The data set covers 6 films with (010) faces. Their band gap and surface energy are computed values, from PBEsol calculations run in GPAW.

\begin{tabular}{lrrrr}
\hline
crystal & crystal structure & film & band gap (eV) & surface energy (J/m²) \\
\hline
Na2ZnGeO4(010) & C222\_1 & 7.7 Å & 2.4 & 1.063 \\
TaNbP2(010) & Imm2 & 10.0 Å & 0.0 & 3.018 \\
Hf3TiN2(010) & Amm2 & 15.0 Å & 0.0 & 2.567 \\
PtI2(010) & P2\_1/c & 17.0 Å & 0.5 & 0.442 \\
WMoSi4(010) & Cmmm & 15.6 Å & 0.0 & 2.717 \\
Zn2PdPt(010) & Cmcm & 8.1 Å & 0.0 & 1.714 \\
\hline
\end{tabular}

As a rule, though not without exception, a larger band gap is accompanied by a lower surface energy in this set. One counter-example is Na2ZnGeO4(010), whose band gap of 2.4 eV is larger than the 0.5 eV of PtI2(010). Even so, its surface energy is higher, at 1.063 J/m² compared with 0.442 J/m². The values of surface energy span from 0.442 J/m² (PtI2(010)) up to 3.018 J/m² (TaNbP2(010)).